Calculated volume per atom, elastic constant C44, Poisson's ratio and longitudinal speed of sound for crystals that contain bismuth

We calculated volume per atom, elastic constant C44, Poisson's ratio and longitudinal speed of sound for 11 crystals that contain bismuth. All values come from PET-OMat-S calculations carried out in UPET.

| crystal | structure | volume per atom (Å³) | C44 (GPa) | Poisson's ratio | longitudinal speed of sound (km/s) |
|---|---|---|---|---|---|
| Ca6SnBiN2 | Fm-3m | 23.64 | 46.23 | 0.196 | 5.2 |
| Al2Ga3BiAs4 | R3m | 25.47 | 25.26 | 0.269 | 4.3 |
| LaTiBi2O6 | R3 | 15.18 | 24.63 | 0.368 | 4.0 |
| Fe12SnPbBi2 | P-6m2 | 15.09 | 51.05 | 0.280 | 3.8 |
| InPd4Bi | P-6m2 | 18.07 | 7.75 | 0.426 | 3.5 |
| Pd2RuBi3 | R-3c | 22.42 | 43.66 | 0.345 | 3.4 |
| SmInRh2Bi | I4mm | 23.01 | 14.74 | 0.388 | 3.0 |
| In2Cu2Bi | P3m1 | 21.85 | 12.05 | 0.415 | 2.9 |
| Ga4InBi5 | R3m | 35.15 | 14.74 | 0.295 | 2.9 |
| FeBiTe3 | cubic perovskite | 26.82 | 4.10 | 0.433 | 2.8 |
| InBi | zinc blende | 40.41 | 14.68 | 0.356 | 2.5 |

On the whole, Poisson's ratio and elastic constant C44 move in opposite directions here: where the Poisson's ratio is higher, the elastic constant C44 is mostly lower. The comparison of LaTiBi2O6 with Ga4InBi5 runs against the tendency: the Poisson's ratio of LaTiBi2O6 is higher (0.368 against 0.295), whereas its elastic constant C44 is higher (24.63 GPa against 14.74 GPa). Among these crystals, FeBiTe3 has the highest Poisson's ratio, 0.433, and Ca6SnBiN2 has the lowest, 0.196.